## Crystals of space group P-6m2 that contain molybdenum, with calculated shear modulus and elastic constant C33

Listed here are 9 crystals of space group P-6m2 that contain molybdenum together with their shear modulus and elastic constant C33. The values were computed with SevenNet-0 in SevenNet 0.13.0.

\begin{tabular}{lrr}
\hline
crystal & shear modulus (GPa) & C33 (GPa) \\
\hline
NbNi6Mo & 56 & 306 \\
NbCo6Mo & 52 & 316 \\
NbPt6Mo & 49 & 322 \\
Co3Ru3WMo & 41 & 345 \\
NbRh6Mo & 56 & 360 \\
NbIr6Mo & 74 & 423 \\
Zr3MoN4 & 79 & 433 \\
TiMo2CN2 & 99 & 665 \\
W3Mo2C5 & 139 & 782 \\
\hline
\end{tabular}

A higher elastic constant C33 mostly goes together with a higher shear modulus in this table. Compared with NbNi6Mo, Co3Ru3WMo has a higher elastic constant C33, 345 GPa against 306 GPa. Its shear modulus, however, is lower: 41 GPa against 56 GPa. Along NbCo6Mo 52 GPa, NbRh6Mo 56 GPa, NbIr6Mo 74 GPa, where a single element moves down its group, the shear modulus increases from each member to the next. Among these crystals the shear modulus is highest for W3Mo2C5 (139 GPa) and lowest for Co3Ru3WMo (41 GPa).